**Log entry: volume per atom, effective electron mass and minimum direct gap of crystals that contain gallium**

This entry collects volume per atom, effective electron mass and minimum direct gap of 7 crystals that contain gallium. We calculated everything with SCAN, using GPAW 26.7.0. The mean atomic mass doesn't depend on the calculations at all. It follows from the formula.

| crystal | structure | mean atomic mass (u) | volume per atom (Å³) | electron mass (mₑ) | minimum direct gap (eV) |
|---|---|---|---|---|---|
| Al2GaInSb4 | Cm | 91 | 30.14 | 0.05 | 0.549 |
| AlGa4As5 | I-4 | 68 | 22.82 | 0.06 | 1.129 |
| NaGaS2 | I-42d | 39 | 22.81 | 0.31 | 3.192 |
| LiGaS2 | R-3m | 35 | 16.45 | 0.45 | 1.963 |
| GaAlN2 | P3m1 | 31 | 11.06 | 0.24 | 3.328 |
| GaBAsP | Pmm2 | 47 | 16.81 | 0.26 | 0.661 |
| GaBN2 | P3m1 | 27 | 8.81 | 0.35 | 3.589 |

- Roughly speaking, minimum direct gap runs against mean atomic mass: a higher mean atomic mass mostly goes with a smaller minimum direct gap.
- AlGa4As5 and GaBAsP don't fit this. The mean atomic mass of AlGa4As5 is higher (68 u vs. 47 u), but its minimum direct gap of 1.129 eV is larger than the 0.661 eV of GaBAsP.
- Of all crystals in the table, GaBN2 has the largest minimum direct gap (3.589 eV) and Al2GaInSb4 the smallest minimum direct gap (0.549 eV).